# Overview of ionisation energy, surface energy, minimum direct gap and electron affinity in films with (11-20) faces

The table below lists the ionisation energy, surface energy, minimum direct gap and electron affinity of 9 films with (11-20) faces, all calculated with PBE in CP2K.

```
crystal,crystal structure,film,ionisation energy (eV),surface energy (J/m²),minimum direct gap (eV),electron affinity (eV)
AlN(11-20),wurtzite,11.0 Å,5.847,2.26,2.9,2.902
MgCdSeS(11-20),R3m,6.3 Å,5.989,0.42,2.2,3.790
Cd2SeS(11-20),P3m1,6.4 Å,5.933,0.29,1.9,4.079
In2AsP(11-20),R3m,4.3 Å,5.224,0.40,1.8,3.483
ZnCdSeS(11-20),R3m,8.2 Å,5.874,0.21,1.7,4.161
In2SbP(11-20),P3m1,4.4 Å,5.320,0.28,1.7,3.651
Sc2AlInN4(11-20),P3m1,8.7 Å,4.407,1.32,1.4,2.970
Cd2AsCl(11-20),P3m1,6.7 Å,5.262,0.15,1.0,4.221
Ge2SnTeSe2(11-20),P3m1,6.2 Å,4.829,0.31,0.9,4.183
```

There is a general tendency here: where the ionisation energy is higher, the minimum direct gap is usually larger as well. One exception is Cd2SeS(11-20) against AlN(11-20): Cd2SeS(11-20) has the higher ionisation energy (5.933 eV against 5.847 eV), yet its minimum direct gap is smaller, at 1.9 eV compared with 2.9 eV. The ionisation energy of AlN(11-20) and of ZnCdSeS(11-20) is nearly identical, at 5.847 eV and 5.874 eV, yet the minimum direct gap is 2.9 eV for AlN(11-20) and 1.7 eV for ZnCdSeS(11-20).